## Tabulated density and volume per atom of crystals of space group C2/m

Listed below are 10 crystals of space group C2/m together with their density and volume per atom. These values were obtained from r2SCAN calculations in VASP 6.6.1. Unlike the other columns, the mean atomic mass derives from the chemical formula alone.

```
crystal     density (g/cm³)  volume per atom (Å³)  mean atomic mass (u)
Sc2AlN3                4.20                  10.5                  26.5
Y3Al4N7                4.91                  11.4                  33.8
V2CdO6                 4.20                  13.6                  34.5
AlGa                   4.86                  16.5                  48.4
YScInN3                6.20                  13.0                  48.5
HfTiN2                 9.92                  10.6                  63.6
HfTa3O8                9.82                  12.0                  70.8
TiPtSn2Se8             6.07                  25.4                  92.7
Hf2TaW2C5             14.20                  11.3                  96.6
Ag2Pd3Sn              10.96                  16.5                 109.0
```

The 3 crystals that contain hafnium have a mean density of 11.31 g/cm³, compared with 5.91 g/cm³ for the remaining crystals. The data indicate that mean atomic mass and density tend to increase together. A higher mean atomic mass is mostly accompanied by a higher density. This does not hold for TiPtSn2Se8 and HfTiN2. The mean atomic mass is 92.7 u for TiPtSn2Se8 and 63.6 u for HfTiN2, whereas the density is 6.07 g/cm³ for TiPtSn2Se8 and 9.92 g/cm³ for HfTiN2, so that the density of TiPtSn2Se8 is lower. Heavier atoms would by themselves make TiPtSn2Se8 denser than HfTiN2. They occupy more space, however (25.4 Å³ per atom against 10.6 Å³), and this accounts for its lower density.

It should be kept in mind that these calculations do not show whether every crystal listed can be made. Some are known only on paper.